Calculated electron affinity, band gap and ionisation energy of films with (100) faces

The table below lists the electron affinity, band gap and ionisation energy of 17 films with (100) faces, all of which were calculated with HSE06@PBE in GPAW. The geometries were not relaxed as part of these calculations, but had been relaxed beforehand with PBE.

| crystal | crystal structure | film | electron affinity (eV) | band gap (eV) | ionisation energy (eV) |
|---|---|---|---|---|---|
| KAlF4(100) | I-4m2 | 7.3 Å | 2.35 | 8.6 | 10.9 |
| GeO2(100) | rutile | 20.1 Å | 6.40 | 3.2 | 9.6 |
| SnSiO4(100) | P-42_1m | 6.8 Å | 5.35 | 3.7 | 9.1 |
| HfSnO4(100) | P-42_1m | 4.8 Å | 5.15 | 3.9 | 9.0 |
| SnO2(100) | I4/m | 16.2 Å | 6.39 | 2.0 | 8.4 |
| ZrGeO4(100) | I-4m2 | 7.7 Å | 3.56 | 4.3 | 7.9 |
| InHO2(100) | Pmn2_1 | 11.7 Å | 4.66 | 3.0 | 7.7 |
| ZrHfO4(100) | Pmmn | 3.6 Å | 1.88 | 5.5 | 7.4 |
| Li3AgBrCl3(100) | I4mm | 10.3 Å | 2.84 | 4.2 | 7.0 |
| ZrO2(100) | P4_2/nmc | 16.3 Å | 1.44 | 5.4 | 6.9 |
| GaAlN2(100) | Pca2_1 | 13.7 Å | 3.18 | 3.4 | 6.5 |
| In2Se3(100) | Imm2 | 6.2 Å | 4.14 | 2.3 | 6.4 |
| Mg3ZnO4(100) | I4/mmm | 6.4 Å | 2.31 | 3.9 | 6.2 |
| GaIn2N3(100) | Cmc2_1 | 10.4 Å | 4.61 | 1.3 | 5.9 |
| Bi2Se3(100) | Pnma | 5.8 Å | 4.30 | 1.6 | 5.9 |
| Ga2InAsP2(100) | Imm2 | 4.0 Å | 3.34 | 2.5 | 5.8 |
| Na3HF2(100) | C2/m | 15.1 Å | 0.83 | 4.5 | 5.3 |

There is a tendency in the table for a larger band gap to go together with a smaller electron affinity, even if not every crystal fits it. When HfSnO4(100) and Ga2InAsP2(100) are compared, the tendency is reversed: HfSnO4(100) has the larger band gap, 3.9 eV against 2.5 eV, yet its electron affinity is larger, 5.15 eV against 3.34 eV. At 8.6 eV, the band gap of KAlF4(100) is the largest in the table, whereas GaIn2N3(100) has the smallest band gap, with 1.3 eV. Taking only the 4 crystals that contain indium, the mean band gap is 2.3 eV, while for the remaining crystals it is 4.2 eV.